This table contains 9 films that contain carbon together with their density of states near the Fermi level and work function, each calculated with PBEsol as implemented in the unnamed code.

\begin{tabular}{lrrrr}
\hline
crystal & crystal structure & film & DOS within 0.2 eV of the Fermi level (states/eV per atom) & work function (eV) \\
\hline
PaC2(001) & – & 9 Å, C at the surface & 0.785 & 4.516 \\
TiCrC2(11-20) & R-3m & 4.4 Å & 0.598 & 4.351 \\
Ti3V10Mo2C10(11-20) & – & 7 Å, Mo at the surface & 0.713 & 3.973 \\
TiVC2(110) & P4/mmm & 6.3 Å & 0.280 & 3.953 \\
Zr2SiC(010) & Pmc2\_1 & 10.1 Å & 0.473 & 3.922 \\
ZrNb3C4(11-20) & R-3m & 6.4 Å & 0.415 & 3.871 \\
HfTaNbC3(11-20) & P3m1 & 8.0 Å & 0.359 & 3.799 \\
Mg3RuC4(100) & Immm & 6.8 Å & 0.400 & 3.628 \\
Ti2GaC(11-20) & P6\_3/mmc & 7.6 Å & 0.811 & 3.166 \\
\hline
\end{tabular}

Among the listed crystals, the work function is largest for PaC2(001) (4.516 eV) and smallest for Ti2GaC(11-20) (3.166 eV). Sorting the crystals by density of states near the Fermi level does not produce any clear ordering in work function.